Listed below are 11 crystals of space group Cm that contain phosphorus together with their volume per atom and Debye temperature. These values were obtained from PET-MAD-S 1.6 calculations in UPET 0.3.1.

| crystal | volume per atom (Å³) | elastic Debye temperature (K) |
|---|---|---|
| Al3GaPN3 | 12.656 | 699 |
| Al2In3Sb2P3 | 26.838 | 284 |
| AlIn5SbAs3P2 | 27.398 | 258 |
| TaNb5AsP5 | 16.191 | 469 |
| AlInBP3 | 18.636 | 491 |
| Al3GaBi2SbP | 28.112 | 260 |
| GaIn3P4 | 24.300 | 314 |
| Ga5BP6 | 18.542 | 481 |
| In5SbAs3P | 29.019 | 231 |
| AlGa3In2P6 | 22.051 | 373 |
| Al5In2AsP6 | 22.225 | 410 |

The largest volume per atom in the table belongs to In5SbAs3P (29.019 Å³). The smallest belongs to Al3GaPN3 (12.656 Å³). The data indicate that Debye temperature and volume per atom tend to move in opposite directions. A higher Debye temperature is mostly accompanied by a smaller volume per atom. This does not hold for AlInBP3 and TaNb5AsP5. The Debye temperature is 491 K for AlInBP3 and 469 K for TaNb5AsP5, whereas the volume per atom is 18.636 Å³ for AlInBP3 and 16.191 Å³ for TaNb5AsP5, so that the volume per atom of AlInBP3 is larger.